Mean nearest-neighbour distance and band gap in a set of films that contain zinc

In this example we look at 7 films that contain zinc. For each of them the table gives the mean nearest-neighbour distance and band gap, all calculated with optB88-vdW using SIESTA.

```
crystal             crystal structure                     film  mean nearest-neighbour distance (Å)  band gap (eV)
ZnCu(110)                   CsCl type                    8.2 Å                                2.556            0.0
Zn3NiO4(10-10)                      –  11 Å, Ni at the surface                                1.940            0.0
Zn3CdO4(10-10)                      –  11 Å, Cd at the surface                                2.003            0.5
ZnO(10-10)                   wurtzite                    8.5 Å                                1.926            1.3
MgZn3O4(10-10)                      –  11 Å, Mg at the surface                                1.954            1.4
Mg2Zn2TeSe3(11-20)                  –   8 Å, Te at the surface                                2.517            2.4
MgZnSe2(11-20)                      –   8 Å, Se at the surface                                2.489            2.5
```

If we separate the crystals that contain magnesium from the others, we find a mean band gap of 2.1 eV for these 3 and 0.5 eV for the remaining ones. For these crystals, the mean nearest-neighbour distance varies without any clear link to the band gap.